**Calculated Fermi velocity, density and lattice parameter a of crystals of space group F-43m that contain ruthenium**

Each row of the table is one of 7 crystals of space group F-43m that contain ruthenium. The columns give Fermi velocity, density and lattice parameter a, calculated with AM05 and the program SIESTA.

```
crystal   mean Fermi velocity (×10⁵ m/s)  density (g/cm³)  a (Å)
TiAgPtRu                            2.40           12.520  6.212
TaVRuW                              3.02           14.495  6.187
TaNbRuW                             3.34           14.656  6.327
AlAgPtRu                            3.34           12.238  6.162
GaAgPtRu                            3.36           13.365  6.175
TaAgPtRu                            4.75           15.743  6.273
TiTaRuW                             4.75           13.963  6.252
```

Next we compare the density with the lattice parameter a. Crystals with a higher density mostly have a larger lattice parameter a as well. TaVRuW and TiAgPtRu run against this tendency. Although TaVRuW has the higher density (14.495 g/cm³, compared with 12.520 g/cm³ for TiAgPtRu), its lattice parameter a of 6.187 Å is smaller than the 6.212 Å of TiAgPtRu. Look at the column for the lattice parameter a. Its largest entry, 6.327 Å, is that of TaNbRuW. Its smallest entry, 6.162 Å, is that of AlAgPtRu. Split the table into two groups. The 4 crystals that contain tantalum have a mean lattice parameter a of 6.260 Å. The others have a mean of 6.183 Å.